**Table of volume per atom, bulk modulus, band gap and shear modulus for crystals that contain sulfur**

The volume per atom, bulk modulus, band gap and shear modulus given here for 11 crystals that contain sulfur are results of PBE calculations run in GPAW 26.7.0. PBE usually gives band gaps that are smaller than the measured values.

| crystal | structure | volume per atom (Å³) | bulk modulus (GPa) | band gap (eV) | shear modulus (GPa) |
|---|---|---|---|---|---|
| Cu2S | antifluorite | 14.614 | 97 | 0.00 | 20.33 |
| CuS | zinc blende | 17.915 | 83 | 0.00 | 17.04 |
| GaCd2CuS4 | I-42m | 22.502 | 63 | 0.49 | 23.64 |
| SrMgS2 | R-3m | 22.543 | 59 | 2.68 | 33.00 |
| MgCdS2 | R3m | 24.468 | 54 | 1.86 | 18.67 |
| Pb3SeS2 | P-3m1 | 27.933 | 51 | 0.42 | 29.19 |
| Sr3CaS4 | Pm-3m | 26.821 | 51 | 2.51 | 33.55 |
| Zn2HgTe2S | P3m1 | 28.438 | 44 | 0.00 | 17.59 |
| SiSeS | I2_12_12_1 | 25.269 | 22 | 2.49 | 16.47 |
| CuAu2TeS3I | Cm | 29.088 | 18 | 0.61 | 6.89 |
| Ge2Se3S | C2 | 28.407 | 16 | 1.72 | 11.18 |

The largest volume per atom in the table belongs to CuAu2TeS3I, at 29.088 Å³, and the smallest to Cu2S, at 14.614 Å³. As a tendency, the bulk modulus and the volume per atom move in opposite directions.

An exception appears when Pb3SeS2 is compared with SiSeS. With a bulk modulus of 51 GPa against 22 GPa, Pb3SeS2 has the higher bulk modulus, while its volume per atom (27.933 Å³) is larger than that of SiSeS (25.269 Å³). The mean volume per atom is 21.030 Å³ for the 4 crystals that contain copper and 26.268 Å³ for the others.